# A table of maximum gap near the Fermi level and distance to the site's neighbours for hydrogen-doped crystals that contain oxygen

Here we collect the maximum gap near the Fermi level and distance to the site's neighbours of 19 hydrogen-doped crystals that contain oxygen. Every value was calculated with r2SCAN, using the unnamed plane-wave code.

```
crystal      crystal structure                     defect  max. gap near the Fermi level (eV)  mean distance to neighbours (Å)
BeO                   P4_2/mnm  H-doped, cell of 64 atoms                               5.378                            1.727
ZrSiO4                I4_1/amd  H-doped, cell of 36 atoms                               4.276                            1.477
CaO                  rock salt  H-doped, cell of 54 atoms                               4.248                            2.497
La2O3                    P-3m1  H-doped, cell of 45 atoms                               4.166                            2.446
MgZnGe2O6                   R3  H-doped, cell of 40 atoms                               3.821                            2.026
BaZrO3        cubic perovskite  H-doped, cell of 40 atoms                               3.785                            2.184
SiO2                      Ibam  H-doped, cell of 54 atoms                               3.488                            1.792
NaLiNb2O6                   R3  H-doped, cell of 40 atoms                               3.221                            2.188
La4Zr3HfO14               R-3m  H-doped, cell of 44 atoms                               3.217                            2.165
Zr2HfTiO8                I-42m  H-doped, cell of 24 atoms                               3.195                            1.901
Bi2SiO5                 Cmc2_1  H-doped, cell of 32 atoms                               3.146                            1.499
In2Si2O7                 Fd-3m  H-doped, cell of 44 atoms                               2.886                            2.011
TiO2                  I4_1/amd  H-doped, cell of 30 atoms                               2.693                            2.046
SnO2                      Pbcn  H-doped, cell of 24 atoms                               2.507                            2.167
TaNbO5                      Pm  H-doped, cell of 28 atoms                               2.446                            1.959
LaCuO2                    R-3m  H-doped, cell of 32 atoms                               2.316                            1.497
In2O3                     R-3c  H-doped, cell of 40 atoms                               2.114                            2.327
GeO2                  P4_12_12  H-doped, cell of 24 atoms                               1.963                            1.988
Cu2O                     Pn-3m  H-doped, cell of 24 atoms                               0.931                            1.609
```

We looked for a connection between the maximum gap near the Fermi level and the distance to the site's neighbours in these data, but there is no clear one.